Survey of crystals that contain yttrium: densities of states near the Fermi level

For 14 crystals that contain yttrium, the densities of states near the Fermi level were calculated with LDA, using SIESTA. The table collects the results. The crystal structures had been relaxed with PBE before these calculations. The mean atomic mass in the table follows from the formula alone and needs no calculation.

```
crystal,structure,DOS within 0.2 eV of the Fermi level (states/eV per atom),mean atomic mass (u)
YAgPb,P-62m,0.162,134.7
BaYFeCuO5,P4mm,0.216,47.3
Y2Mn2N3Cl3,P-6m2,0.225,43.6
Y2MnCrO6,P-6m2,0.275,38.1
YMgInAu,F-43m,0.348,106.3
Y2AlFeO6,Fm-3m,0.381,35.7
YIn3,Cu3Au type,0.448,108.3
YNi2B2C,I4/mmm,0.475,40.0
YZrS2,R-3m,0.476,61.1
YMgCdAu,F-43m,0.514,105.6
NaYInAg,P4mm,0.650,83.6
YNi2Ge2,I4/mmm,0.671,70.3
YHf2Ta,Pmm2,1.010,156.7
Y2ClF,R3m,1.722,58.1
```

The density of states near the Fermi level ranges from 0.162 states/eV per atom for YAgPb to 1.722 states/eV per atom for Y2ClF. Sorting by density of states near the Fermi level leaves the mean atomic mass without a recognisable pattern.